The table below gives the density of states near the Fermi level, distance to the site's neighbours and change in volume per atom for 9 point defects in crystals that contain silicon, all of them calculated with r2SCAN in VASP.

```
crystal     crystal structure                      defect  DOS within 0.4 eV of the Fermi level (states/eV per atom)  mean distance to neighbours (Å)  change in volume (%)
VSiC2                    P3m1                    12.5% Bi                                                        0.4                           2.3014                 3.801
Si3Sn                    C2/m                    12.5% Ga                                                        0.1                           2.4660                -1.766
Ni2PtIrSi4                 Pm                    6.25% As                                                        0.3                           2.5611                 0.882
NbSi3C4                  P3m1   V-doped, cell of 32 atoms                                                        0.2                           1.9791                -1.391
TiVSi4                 P2_1/m   W-doped, cell of 24 atoms                                                        0.4                           2.6573                 1.019
Mo5Si3                 I4/mcm                    16.7% In                                                        0.5                           2.6927                 4.594
SrAg2Si2               I4/mmm  La-doped, cell of 25 atoms                                                        0.3                           3.3536                -0.465
Co3NiSi8                Pm-3m  Zn-doped, cell of 24 atoms                                                        0.3                           2.3804                 1.057
Si5Ge3Sn2                 R3m                      25% Sb                                                        0.2                           2.6210                 0.261
```

I observe a general tendency for the density of states near the Fermi level to be higher in crystals whose change in volume per atom is larger, with some exceptions. This does not hold for Zn-doped Co3NiSi8 and W-doped TiVSi4. Although Zn-doped Co3NiSi8 has the larger change in volume per atom (1.057 % against 1.019 %), its density of states near the Fermi level (0.3 states/eV per atom) is lower than that of W-doped TiVSi4 (0.4 states/eV per atom). The calculated change in volume per atom is smallest for Si3Sn with 12.5% Ga, with -1.766 %, and largest for Mo5Si3 with 16.7% In, with 4.594 %.